We calculated the effective electron mass and mean nearest-neighbour distance of 14 crystals that contain zinc with rSCAN in GPAW, and the results are listed below. The mean atomic mass is included for reference and follows from the formula alone.

| crystal | electron mass (mₑ) | mean nearest-neighbour distance (Å) | mean atomic mass (u) |
|---|---|---|---|
| MgZn2Te3 (P3m1) | 0.13 | 2.6652 | 89.6 |
| MgZn2O3 (P3m1) | 0.25 | 1.9656 | 33.8 |
| HgZnTe2 (P3m1) | 0.05 | 2.7005 | 130.3 |
| ZnS (zinc blende) | 0.20 | 2.3281 | 48.7 |
| ZnSe (zinc blende) | 0.13 | 2.4470 | 72.2 |
| ZnAlGaSiAs4 (I-4) | 0.35 | 2.4013 | 61.2 |
| ZnHgS2 (P3m1) | 0.11 | 2.3862 | 82.5 |
| MgZn2S3 (P3m1) | 0.21 | 2.3446 | 41.9 |
| ZnCdTe2 (P3m1) | 0.10 | 2.6951 | 108.2 |
| MgZnSe2 (P3m1) | 0.17 | 2.4899 | 61.9 |
| ZnIn2Te4 (I-4) | 0.13 | 2.7052 | 115.1 |
| Zn3Te2Se (P3m1) | 0.13 | 2.5434 | 88.4 |
| ZnBeS2 (P3m1) | 0.47 | 2.1669 | 34.6 |
| Na2Zn3Te4 (P-43m) | 0.13 | 2.7781 | 83.6 |

A higher mean atomic mass mostly goes with a smaller effective electron mass in this table, although the trend is not strict. Not every crystal fits, though. MgZn2Te3 has a higher mean atomic mass than ZnHgS2 (89.6 u against 82.5 u), yet a larger effective electron mass (0.13 mₑ against 0.11 mₑ). Comparing ZnAlGaSiAs4 with MgZn2S3 gives a further exception. Although ZnAlGaSiAs4 has the higher mean atomic mass of the two (61.2 u versus 41.9 u), its effective electron mass is larger: 0.35 mₑ for ZnAlGaSiAs4 and 0.21 mₑ for MgZn2S3. ZnAlGaSiAs4 and MgZnSe2 have nearly the same mean atomic mass (61.2 u and 61.9 u), but their effective electron mass differs clearly (0.35 mₑ against 0.17 mₑ).